In this experiment 13 crystals that contain bromine were calculated with PBEsol in VASP, and their minimum direct gap and mean nearest-neighbour distance are set out below.

```
crystal,minimum direct gap (eV),mean nearest-neighbour distance (Å)
Cd3Br4F2 (I4/mmm),1.74,2.4194
Cs2Pb2BrCl5 (Cmmm),1.88,2.9884
LiAuBr2 (R-3m),1.13,2.7830
K2SnBr6 (P2_1/c),1.72,2.7779
K2PtBr6 (P4/mnc),1.35,2.6774
CsKSn2Br6 (P4/mmm),0.25,3.1149
NaInBrCl (P4mm),2.41,3.0678
Cs3SbBr6 (Fm-3m),2.76,3.1375
Cs6Br4O (R-3c),2.01,3.1260
Sr2BBrN2 (R-3m),2.90,2.0482
SbBr3 (P6_3),2.17,2.5989
Cs2TiBr2Cl4 (Imm2),1.66,2.6670
BaBr2 (fluorite),4.68,3.2892
```

No crystal in the table exceeds BaBr2 in minimum direct gap (4.68 eV), and none falls below CsKSn2Br6 (0.25 eV). The mean nearest-neighbour distance and the minimum direct gap show no evident connection here.